# Calculated formation energy, density and volume per atom of crystals that contain lanthanum

This brief covers 11 crystals that contain lanthanum. Their formation energy, density and volume per atom, as listed in the table, were calculated with MACE-MPA-0 in MACE 0.3.16. The mean atomic mass column follows from the formulas and is not an outcome of the calculations. These results do not indicate whether each crystal can actually be prepared. Some of the crystals exist only in calculations.

| crystal | mean atomic mass (u) | formation energy (eV/atom) | density (g/cm³) | volume per atom (Å³) |
|---|---|---|---|---|
| La7Pt3 (P6_3mc) | 156 | -0.7859 | 8.3 | 31.1 |
| LaNiIrAs2 (P4/nmm) | 108 | -0.8306 | 9.7 | 18.4 |
| La4P2Se3 (P-6m2) | 95 | -1.4386 | 4.9 | 31.9 |
| LaRhSi (P2_13) | 90 | -0.9897 | 6.7 | 22.3 |
| La2AlFeSe6 (Fm-3m) | 83 | -0.9852 | 6.0 | 23.2 |
| La4TeS3O4 (Cm) | 70 | -2.6936 | 5.7 | 20.6 |
| La2MgTiO6 (R-3) | 45 | -3.4178 | 6.0 | 12.4 |
| La2ScAlO6 (C2/m) | 45 | -3.5587 | 6.0 | 12.3 |
| LaYSc2O6 (I-42m) | 41 | -3.5696 | 5.3 | 13.0 |
| La2Y2Sc3AlO12 (P-4) | 40 | -3.5244 | 5.4 | 12.5 |
| KLaTi2O6 (I-42m) | 37 | -3.1593 | 5.1 | 12.1 |

Among the crystals listed, La7Pt3 has the highest formation energy (-0.7859 eV/atom) and LaYSc2O6 the lowest (-3.5696 eV/atom). A higher formation energy is, for the most part, accompanied by a higher mean atomic mass. KLaTi2O6 and La2ScAlO6 run against this tendency. The formation energy of KLaTi2O6 is higher (-3.1593 eV/atom against -3.5587 eV/atom), yet its mean atomic mass is lower (37 u against 45 u). For the 6 crystals that contain oxygen, the formation energy averages -3.3206 eV/atom. The remaining crystals average -1.0060 eV/atom.